**Results for point defects in crystals that contain hafnium: maximum shift of a host atom, density of states near the Fermi level and outward shift of the neighbours**

We calculated maximum shift of a host atom, density of states near the Fermi level and outward shift of the neighbours for 10 point defects in crystals that contain hafnium. The method was PBEsol and the program was Quantum ESPRESSO. The results are collected in the table below.

```
crystal     crystal structure                                               defect  max. shift of a host atom (Å)  DOS within 0.4 eV of the Fermi level (states/eV per atom)  mean outward shift of neighbours (Å)
ZrHfCN                   P3m1                         Zr vacancy, cell of 35 atoms                            0.1                                                       0.31                                 0.109
ZrHf2CN2                 P3m1                         Zr vacancy, cell of 23 atoms                            0.1                                                       0.16                                 0.083
Hf3TiC2N2                 R3m           Hf vacancy (site 3 of 3), cell of 31 atoms                            0.1                                                       0.18                                 0.082
Zr3Hf2N5                 C2/m            N vacancy (site 3 of 3), cell of 29 atoms                            0.1                                                       0.34                                 0.054
HfN                 rock salt                         Hf vacancy, cell of 31 atoms                            0.1                                                       0.28                                 0.052
Zr2HfN3                I4/mmm  N vacancy (next to 4 Hf and 2 Zr), cell of 29 atoms                            0.1                                                       0.33                                 0.050
Hf2NbN3                  Immm                  Nb-on-Hf antisite, cell of 30 atoms                            0.1                                                       0.32                                 0.032
HfAu2                  I4/mmm                         Hf vacancy, cell of 26 atoms                            0.1                                                       0.33                                -0.025
HfCo2             cubic Laves                  Co-on-Hf antisite, cell of 24 atoms                            0.2                                                       1.27                                -0.053
ZrHfMo2Si2             Pmc2_1                         Hf vacancy, cell of 23 atoms                            0.1                                                       0.41                                -0.057
```

Sorting the rows by outward shift of the neighbours reveals a pattern. Crystals whose outward shift of the neighbours is larger tend to have a density of states near the Fermi level that is lower, though not in every case. The N vacancy in Zr3Hf2N5 and the Nb-on-Hf antisite in Hf2NbN3 go against this tendency. The N vacancy in Zr3Hf2N5 has the larger outward shift of the neighbours of the two (0.054 Å and 0.032 Å), but its density of states near the Fermi level of 0.34 states/eV per atom is higher than that of the Nb-on-Hf antisite in Hf2NbN3, which is 0.32 states/eV per atom.